The table below lists bulk modulus and Debye temperature for 14 crystals of space group Im-3m, all calculated with PET-OMat-S in UPET 0.3.1.

```
crystal    bulk modulus (GPa)  elastic Debye temperature (K)
Li4Mg3Bi                28.44                            284
Cd7Pd3                  61.26                            103
Pd3Sn7                  71.45                            123
SeS3                    75.88                            285
Hf4Co3Ni               146.58                            255
Al3InNi4               148.00                            422
Hf3VCo4                148.03                            314
Ti4Ni7Ge6              153.50                            390
Zr4Ni7Ge6              153.53                            374
Hf4Ni7Ge6              160.22                            312
Al4Co3Ni               169.45                            528
Al4NiRu3               188.18                            528
Al4RhIr3               218.50                            403
CoW7                   274.10                            348
```

The bulk modulus ranges from 28.44 GPa for Li4Mg3Bi to 274.10 GPa for CoW7. A higher bulk modulus goes, on the whole, with a higher Debye temperature. Hf4Ni7Ge6 runs against this tendency: its bulk modulus of 160.22 GPa is higher than that of Al3InNi4 (148.00 GPa), yet its Debye temperature, 312 K, is lower than the 422 K of Al3InNi4.